The table lists the product of resistivity and mean free path and maximum zone-centre phonon frequency without LO shift of 17 crystals of space group P4/mmm that contain aluminium. All values come from calculations with r2SCAN in the unnamed code.

```
crystal,resistivity × mean free path (×10⁻¹⁶ Ω m²),"max. phonon at Γ, no LO shift (cm⁻¹)"
TiAl2Rh,10.0,395.2
TiTaAl2,10.4,314.6
TiAl,9.2,309.9
AlIr2W,13.8,371.7
TaAl2Rh,11.2,365.9
Al2Mo,15.8,380.0
NbAlCo2,8.1,359.1
Al2NiCu,11.1,361.0
TiTa2Al,8.6,299.2
Al2CuRu,12.1,420.7
TiNb2Al,9.5,303.8
NbAl2Ir,11.4,374.1
TaAl4W,10.0,356.5
TaAl2W,8.6,332.3
TaAl2Ru3,14.2,382.9
Ta2AlCu,10.7,312.9
Al2RhRu,10.6,353.2
```

Of all entries, Al2Mo has the largest product of resistivity and mean free path (15.8 ×10⁻¹⁶ Ω m²) and NbAlCo2 the smallest product of resistivity and mean free path (8.1 ×10⁻¹⁶ Ω m²). A larger product of resistivity and mean free path generally goes along with a higher maximum zone-centre phonon frequency without LO shift in this table, although the trend is not strict. Against the trend, the maximum zone-centre phonon frequency without LO shift of TaAl2Rh is lower than that of TiAl2Rh, 365.9 cm⁻¹ against 395.2 cm⁻¹, although its product of resistivity and mean free path is larger, 11.2 ×10⁻¹⁶ Ω m² against 10.0 ×10⁻¹⁶ Ω m². Likewise, Ta2AlCu has a larger product of resistivity and mean free path than NbAlCo2 (10.7 ×10⁻¹⁶ Ω m² against 8.1 ×10⁻¹⁶ Ω m²) and still a lower maximum zone-centre phonon frequency without LO shift (312.9 cm⁻¹ against 359.1 cm⁻¹). The 5 crystals that contain titanium have a mean product of resistivity and mean free path of 9.5 ×10⁻¹⁶ Ω m², the others a mean of 11.5 ×10⁻¹⁶ Ω m².